# Crystals of two elements: density and volume per atom from calculations

What you see in the table are the density and volume per atom of 12 crystals of two elements, calculated with PBE using VASP. We didn't compute the mean atomic mass. It is set by the formula of each crystal.

<table>
<tr><th>crystal</th><th>structure</th><th>density (g/cm³)</th><th>mean atomic mass (u)</th><th>volume per atom (Å³)</th></tr>
<tr><td>LiF</td><td>CsCl type</td><td>2.59</td><td>13</td><td>8.331</td></tr>
<tr><td>Cs2S</td><td>antifluorite</td><td>3.55</td><td>99</td><td>46.426</td></tr>
<tr><td>MoSi2</td><td>fluorite</td><td>5.03</td><td>51</td><td>16.731</td></tr>
<tr><td>CoO</td><td>I-4m2</td><td>5.50</td><td>37</td><td>11.311</td></tr>
<tr><td>InSe</td><td>Pnnm</td><td>5.59</td><td>97</td><td>28.759</td></tr>
<tr><td>Ag2I3</td><td>R-3c</td><td>6.02</td><td>119</td><td>32.929</td></tr>
<tr><td>In5Sn</td><td>R32</td><td>6.93</td><td>115</td><td>27.677</td></tr>
<tr><td>RuTe2</td><td>Pa-3</td><td>8.78</td><td>119</td><td>22.473</td></tr>
<tr><td>TiMo3</td><td>Fm-3m</td><td>8.86</td><td>84</td><td>15.736</td></tr>
<tr><td>TbN</td><td>rock salt</td><td>9.71</td><td>86</td><td>14.784</td></tr>
<tr><td>Zn3Au</td><td>Fm-3m</td><td>10.46</td><td>98</td><td>15.596</td></tr>
<tr><td>In3Pd5</td><td>Pbam</td><td>10.53</td><td>110</td><td>17.271</td></tr>
</table>

If you sort by volume per atom, the mean atomic mass tends to climb along with it. It is a tendency, not a strict rule. One pair that breaks the pattern is Cs2S and RuTe2. The volume per atom of Cs2S is 46.426 Å³ and that of RuTe2 is 22.473 Å³, yet the mean atomic mass of Cs2S, 99 u, is lower than the 119 u of RuTe2. PBE usually gives volumes slightly larger than measured, and so densities slightly too low.